### Comparison of point defects in crystals that contain sulfur by outward shift of the neighbours and maximum shift of a host atom

Here you will find 10 point defects in crystals that contain sulfur with their outward shift of the neighbours and maximum shift of a host atom, each value calculated using PBEsol as implemented in the unnamed plane-wave code.

```
crystal,crystal structure,defect,mean outward shift of neighbours (Å),max. shift of a host atom (Å)
Zr5S8,R-3m,"S vacancy (3-fold site), cell of 25 atoms",0.025,0.0
LaS,rock salt,"S vacancy, cell of 31 atoms",0.045,0.0
Mo4Te4SeS3,–,"Mo vacancy (next to 3 S and 3 Te), sheet, cell of 35 atoms",-0.002,0.1
TaTeS,F-43m,"Te vacancy, cell of 23 atoms",0.127,0.2
Pb6Te2Se3S,P3m1,"S vacancy, cell of 47 atoms",-0.030,0.2
Sn3Pb3Te2SeS3,Cm,"S vacancy (site 2 of 2), cell of 35 atoms",-0.078,0.3
BaZrS3,Pnma,"S vacancy (next to 1 Zr), cell of 39 atoms",0.370,0.4
SnSb2Te2S2,R-3m,"Sn-on-Te antisite, cell of 28 atoms",-0.121,0.4
TaSn2SeS5,–,"Sn-on-S antisite (site 3 of 3), sheet, cell of 36 atoms",0.662,1.1
GaInS2,–,"In vacancy, sheet, cell of 35 atoms",-0.455,1.8
```

Knowing the maximum shift of a host atom of a crystal here tells you little about its outward shift of the neighbours, because the two do not track each other in any clear way. Of all entries, the Sn-on-S antisite in TaSn2SeS5 has the largest outward shift of the neighbours (0.662 Å) and the In vacancy in GaInS2 has the smallest outward shift of the neighbours (−0.455 Å).